## Formation energy and band gap of crystals of space group Pm that contain phosphorus

We calculated formation energy and band gap for 7 crystals of space group Pm that contain phosphorus with LDA, running Quantum ESPRESSO. The values follow. Mean atomic mass needs no calculation and is derived from the formula.

```
crystal,formation energy (eV/atom),mean atomic mass (u),band gap (eV)
Zr4As5P3,-0.99,69.37,0.00
AlInBiP,-0.07,95.44,0.00
GaIn5As2P4,-0.22,76.46,0.16
GaIn5P6,-0.23,69.14,0.57
In7BAs2P6,-0.11,71.89,0.15
AlInAsP,-0.35,61.92,0.94
GaIn5As5P,-0.21,87.45,0.00
```

Where the band gap is larger, the mean atomic mass is mostly lower. An exception is GaIn5As2P4. Its band gap, 0.16 eV, is larger than that of Zr4As5P3, 0.00 eV, but its mean atomic mass, 76.46 u, is higher than the 69.37 u of Zr4As5P3. The band gaps from LDA usually fall short of measured ones.